Crystals of space group C2: density and volume per atom

Below are the density and volume per atom of 8 crystals of space group C2. They were calculated, not measured. The method was CHGNet 0.3.0, and the program was the chgnet package. The mean atomic mass is not a result of the calculations. It follows from the formula.

\begin{tabular}{lrrr}
\hline
crystal & density (g/cm³) & mean atomic mass (u) & volume per atom (Å³) \\
\hline
YScSi2O7 & 3.65 & 27.46 & 12.495 \\
Si2GeO6 & 3.00 & 24.98 & 13.828 \\
TiSi2O6 & 2.31 & 22.23 & 15.999 \\
LaScHf2O7 & 6.01 & 59.35 & 16.398 \\
Nb6AsP5 & 6.63 & 65.60 & 16.431 \\
MgGa2Se2S2 & 3.70 & 55.12 & 24.743 \\
Al8Ga2Sb5AsP4 & 3.87 & 58.15 & 24.930 \\
SnO2 & 3.07 & 50.24 & 27.187 \\
\hline
\end{tabular}

The highest density in the table belongs to Nb6AsP5, with 6.63 g/cm³. The lowest belongs to TiSi2O6, with 2.31 g/cm³. The table shows a tendency. A higher mean atomic mass usually comes with a higher density. SnO2 does not fit this pattern when set beside YScSi2O7. Its mean atomic mass is higher, 50.24 u against 27.46 u. Its density is lower, 3.07 g/cm³ against 3.65 g/cm³. Despite heavier atoms, SnO2 has the lower density. This follows from its volume per atom of 27.187 Å³. The corresponding value for YScSi2O7 is 12.495 Å³. The volume ratio exceeds the mass ratio. Taken together, the 3 crystals that contain silicon average 2.99 g/cm³ in density. The remaining crystals average 4.66 g/cm³.